### Elastic constant C12, density and elastic constant C11 of crystals of space group R-3m

The table lists 11 crystals of space group R-3m. For each, it gives the elastic constant C12, density and elastic constant C11. All values were calculated with optB88-vdW in SIESTA.

| crystal | C12 (GPa) | density (g/cm³) | C11 (GPa) |
|---|---|---|---|
| CdCl2 | 21.28 | 4.048 | 53.5 |
| MgCl2 | 16.94 | 2.345 | 68.7 |
| YGaN2 | 128.12 | 6.281 | 296.4 |
| FeCl2 | 24.55 | 3.345 | 71.1 |
| Mg3ZnO4 | 80.32 | 4.309 | 312.4 |
| SrPbF4 | 59.66 | 6.124 | 111.5 |
| Sr2NF | 35.21 | 4.574 | 134.5 |
| ZnGeN2 | 107.48 | 6.895 | 400.4 |
| BaSrF4 | 58.54 | 4.662 | 115.6 |
| Cd | 40.55 | 8.370 | 50.1 |
| Ge2SeS | 23.67 | 4.757 | 109.3 |

The top value of the density belongs to Cd: 8.370 g/cm³. The bottom value belongs to MgCl2: 2.345 g/cm³. Compare the elastic constant C12 with the density. Crystals with a higher elastic constant C12 mostly have a higher density too. This is a tendency, not a rule. An exception is Mg3ZnO4 compared with Cd. Its elastic constant C12 is higher: 80.32 GPa versus 40.55 GPa. Its density is lower: 4.309 g/cm³ versus 8.370 g/cm³. Sr2NF and Ge2SeS likewise go against the tendency. The elastic constant C12 of Sr2NF is 35.21 GPa, and that of Ge2SeS is 23.67 GPa. The higher elastic constant C12 belongs to Sr2NF. Even so, Sr2NF has the lower density. Its value is 4.574 g/cm³, compared with 4.757 g/cm³ for Ge2SeS. The mean density is 3.246 g/cm³ for the 3 crystals that contain chlorine. It is 5.746 g/cm³ for the remaining ones.